**Point defects in crystals that contain arsenic: calculated maximum atomic spin moment and gap between filled and empty levels**

The table below lists the maximum atomic spin moment and gap between filled and empty levels of 7 point defects in crystals that contain arsenic, calculated with LAK in VASP. The geometries had been optimized with r2SCAN prior to the calculations reported here.

```
crystal	crystal structure	defect	max. spin moment of an atom (μB)	gap between filled and empty levels (eV)
Na6AsPS8	P-4	As-on-S antisite (next to 1 P), cell of 32 atoms	0.36	0.89
Mg4AsBr3Cl2	P-62m	Se-doped, cell of 30 atoms	0.30	1.34
MgSiAs2	I-42d	Mg-on-Si antisite, cell of 32 atoms	0.15	0.00
Al4SbAs2P	Pm	P vacancy, cell of 31 atoms	0.10	0.28
CdAs2	I4_122	Pb-doped, cell of 24 atoms	0.36	0.24
ScAsO4	I4_1/amd	H interstitial, cell of 37 atoms	0.26	1.58
Al8SbAs7	C2	Pb-doped, cell of 32 atoms	0.13	0.26
```

The gap between filled and empty levels ranges from 0.00 eV for the Mg-on-Si antisite in MgSiAs2 to 1.58 eV for the H interstitial in ScAsO4. Within this set, the gap between filled and empty levels does not follow the maximum atomic spin moment in any clear way.